Calculated mean nearest-neighbour distance, formation energy and density for crystals of space group P-3m1

This table gives computed mean nearest-neighbour distance, formation energy and density for 6 crystals of space group P-3m1. The calculations used PBE+D3(BJ) as implemented in VASP. The mean atomic mass column requires no calculation. The formula alone determines it.

| crystal | mean nearest-neighbour distance (Å) | formation energy (eV/atom) | mean atomic mass (u) | density (g/cm³) |
|---|---|---|---|---|
| Bi2SeS2 | 2.69 | −0.0138 | 112.21 | 5.6 |
| GaSbI | 2.92 | −0.1462 | 106.13 | 6.1 |
| Ge2Se3S | 2.53 | −0.1870 | 69.04 | 5.3 |
| GeSn4Se10 | 2.70 | −0.3124 | 89.15 | 5.9 |
| Ti2SeS3 | 2.43 | −1.3409 | 45.15 | 4.0 |
| Y2SeS2 | 2.60 | −1.6389 | 64.18 | 3.3 |

Bi2SeS2 has the highest formation energy in the table, at −0.0138 eV/atom. Y2SeS2 has the lowest, at −1.6389 eV/atom. In most cases, the crystals with a higher formation energy also have a higher mean atomic mass. Ge2Se3S and GeSn4Se10 form an exception. Ge2Se3S leads in formation energy, with −0.1870 eV/atom against −0.3124 eV/atom. Its mean atomic mass is lower nonetheless, with 69.04 u against 89.15 u.